# Table of crystals of space group R-3m that contain boron with density, linear thermal expansion coefficient at 300 K, Poisson's ratio and lattice parameter a

Below are density, linear thermal expansion coefficient at 300 K, Poisson's ratio and lattice parameter a for 12 crystals of space group R-3m that contain boron. All numbers come from our own PBEsol calculations in Quantum ESPRESSO.

```
crystal,density (g/cm³),linear thermal expansion at 300 K (×10⁻⁶/K),Poisson's ratio,a (Å)
ScZr2B6,5.4,4.87,0.13,5.4485
ZrHf2B6,9.6,4.68,0.14,5.4324
Sc2ZrB6,4.6,5.23,0.12,5.4296
ZrTi2B6,5.2,4.73,0.13,5.3137
Nb2VB6,6.4,5.79,0.20,5.3023
TiMo2B6,6.6,5.68,0.23,5.2523
Ta2AlB6,9.5,6.81,0.23,5.2328
TaV2B6,7.8,5.72,0.19,5.2315
V2MoB6,6.1,6.32,0.21,5.2173
Ti2AlB6,4.1,5.85,0.15,5.1917
TiV2B6,5.0,5.23,0.15,5.1854
TaAl2B6,6.4,8.05,0.24,5.1695
```

For the linear thermal expansion coefficient at 300 K, TaAl2B6 leads the table with 8.05 ×10⁻⁶/K, and ZrHf2B6 comes last with 4.68 ×10⁻⁶/K. The table shows the linear thermal expansion coefficient at 300 K mostly following the Poisson's ratio: higher Poisson's ratio, larger linear thermal expansion coefficient at 300 K. ZrHf2B6 and Sc2ZrB6 do not fit the tendency. With the higher Poisson's ratio (0.14 against 0.12), ZrHf2B6 still has the smaller linear thermal expansion coefficient at 300 K (4.68 ×10⁻⁶/K against 5.23 ×10⁻⁶/K). We split the table: 3 crystals contain aluminium and average 6.90 ×10⁻⁶/K for the linear thermal expansion coefficient at 300 K, the remaining ones 5.36 ×10⁻⁶/K.